### Minimum direct gaps for a set of crystals of space group C222 that contain oxygen

The table lists the minimum direct gaps of 12 crystals of space group C222 that contain oxygen, calculated with PBE0 in VASP 6.6.1. The structures used in these calculations had previously been relaxed with PBE. Values of the mean atomic mass were obtained from the formula, not from the calculations.

```
crystal    mean atomic mass (u)  minimum direct gap (eV)
TiC2O6                    18.65                     5.11
TiSi2O6                   22.23                     6.67
Ti2CO6                    22.64                     5.48
ZrSi2O6                   27.04                     7.65
Ti2GeO6                   29.37                     6.09
ZrTi2O6                   31.44                     6.14
TiGe2O6                   32.12                     6.53
Ti2SnO6                   34.49                     5.81
HfSi2O6                   36.74                     7.54
HfTi2O6                   41.14                     6.17
ZrHf2TiO8                 52.01                     5.30
ZrHf2GeO8                 54.07                     6.25
```

Of the crystals in the table, ZrSi2O6 has the largest minimum direct gap (7.65 eV) and TiC2O6 the smallest minimum direct gap (5.11 eV). In this set of crystals, the mean atomic mass does not follow the minimum direct gap in any clear way.